## Computed Debye temperature, density, lattice parameter a and Poisson's ratio of crystals of space group P-6 that contain palladium

For 10 crystals of space group P-6 that contain palladium, the table gives the Debye temperature, density, lattice parameter a and Poisson's ratio. These values come from calculations with MACE-MPA-0, carried out in MACE 0.3.16.

| crystal | elastic Debye temperature (K) | density (g/cm³) | a (Å) | Poisson's ratio |
|---|---|---|---|---|
| Pd3Pt3Si2Ge | 257.8 | 12.7 | 6.5438 | 0.386 |
| Pd6SiGeSn | 261.1 | 10.0 | 6.8035 | 0.373 |
| Pd6SiGe2 | 279.1 | 9.9 | 6.6653 | 0.370 |
| Y3Al3NiPd2 | 296.7 | 5.8 | 7.2020 | 0.320 |
| Pd4SiGe | 307.4 | 9.7 | 6.6231 | 0.361 |
| Pd6Si2Ge | 309.1 | 9.6 | 6.5965 | 0.362 |
| Pd3Ir3Si2Ge | 314.1 | 13.0 | 6.4085 | 0.357 |
| Y3Al3Ni2Pd | 321.3 | 5.5 | 7.1417 | 0.298 |
| Pd3Ru3Si2Ge | 347.5 | 9.7 | 6.4669 | 0.351 |
| Co3Pd3Si2Ge | 396.7 | 8.9 | 6.1063 | 0.325 |

If we compare the Debye temperature with the Poisson's ratio, the one generally rises as the other falls, though not in every case. One exception is Pd3Ir3Si2Ge compared with Y3Al3NiPd2. Although the Debye temperature of Pd3Ir3Si2Ge is higher, at 314.1 K against 296.7 K, its Poisson's ratio of 0.357 is higher than the 0.320 of Y3Al3NiPd2.

These results say nothing about whether every crystal here can be made, and some of them exist only on paper.